For 17 crystals that contain sulfur, the mean nearest-neighbour distance and elastic constant C11 were calculated in UPET 0.3.1 with PET-MAD-S 1.6. The results are tabulated here.

```
crystal     structure  mean nearest-neighbour distance (Å)  C11 (GPa)
Hf3P2S3         P-62m                               2.5612      245.6
HgGeTeS        P4/mmm                               2.8660      113.9
Ge4SeS7           R3m                               2.4288      107.7
MgGeSeS           R3m                               2.6597      105.7
Zn6TeSe2S3       P3m1                               2.3896      105.4
TaCu3S4         I-42m                               2.2933      100.2
Zn2TeS           P3m1                               2.4186       96.1
GeSnS2         P4/mmm                               2.8187       94.6
Cd2PbSe2S       P-3m1                               2.8453       93.9
Mg5Te4S        I4/mmm                               2.7708       91.3
Zn2Cd2HgS5        R3m                               2.4308       86.4
TiTl2As2S6        P-3                               2.4430       82.0
Cu2HgSbS4       I-42m                               2.3659       78.8
MgHgS2           P3m1                               2.4930       78.7
Sn5Te4S        I4/mmm                               3.0623       67.8
LiMg2GaS4       I-42m                               2.3491       66.8
ZnPb3S4          R-3m                               2.8384       63.9
```

Of all entries, Hf3P2S3 shows the highest elastic constant C11 (245.6 GPa) and ZnPb3S4 the lowest elastic constant C11 (63.9 GPa). No trend links the mean nearest-neighbour distance to the elastic constant C11 among the listed crystals.